# Calculated elastic constant C44 and elastic constant C11 for crystals that contain gallium

The table lists the elastic constant C44 and elastic constant C11 of 7 crystals that contain gallium, calculated with GFN1-xTB in tblite 0.8.0.

```
crystal    structure  C44 (GPa)  C11 (GPa)
Ga5SbAs6        P31m      18.83      64.13
Al6GaBAs8       P3m1      22.61     111.70
Ga6BiPO14        R3m      22.79     156.78
GaInP2          P3m1      26.36     115.43
MgGa4CdO8        R3m      26.76     161.42
Al5GaP6         P31m      29.73     122.51
GaB3P2N2        P3m1      93.17     279.65
```

- Among these crystals, the elastic constant C44 was highest for GaB3P2N2, with 93.17 GPa, and lowest for Ga5SbAs6, with 18.83 GPa.
- The elastic constant C11 tended to rise with the elastic constant C44.
- The comparison of GaInP2 with Ga6BiPO14 ran counter to this: an elastic constant C44 of 26.36 GPa against 22.79 GPa came with an elastic constant C11 of 115.43 GPa against 156.78 GPa, so the elastic constant C11 of GaInP2 was lower.